**Computed minimum optical phonon frequency and volume per atom of selected crystals of space group R3**

For 6 crystals of space group R3, the table reports the minimum optical phonon frequency and volume per atom, computed at the CHGNet 0.3.0 level in the chgnet package.

| crystal | min. optical phonon at Γ (cm⁻¹) | volume per atom (Å³) |
|---|---|---|
| InNi2PO6 | 117 | 10.028 |
| InNi2AsO6 | 107 | 10.736 |
| VIr3O6 | 109 | 10.933 |
| InNi2SbO6 | 107 | 11.478 |
| Nb3MoO6 | -75 | 12.017 |
| FeRuSb2O6 | -58 | 13.692 |

InNi2PO6 shows the highest minimum optical phonon frequency in the set, 117 cm⁻¹, while Nb3MoO6 shows the lowest, -75 cm⁻¹. As a tendency, the volume per atom is smaller for crystals whose minimum optical phonon frequency is higher.

VIr3O6 and InNi2AsO6 run against the tendency: with a minimum optical phonon frequency of 109 cm⁻¹ against 107 cm⁻¹, VIr3O6 has the higher minimum optical phonon frequency, whereas its volume per atom, 10.933 Å³ against 10.736 Å³, is larger. For the 3 crystals that contain indium, the minimum optical phonon frequency averages 110 cm⁻¹. The other crystals average -8 cm⁻¹. Phonon frequencies are listed with imaginary values shown as negative numbers. Any such value means that the structure, as given, is not stable.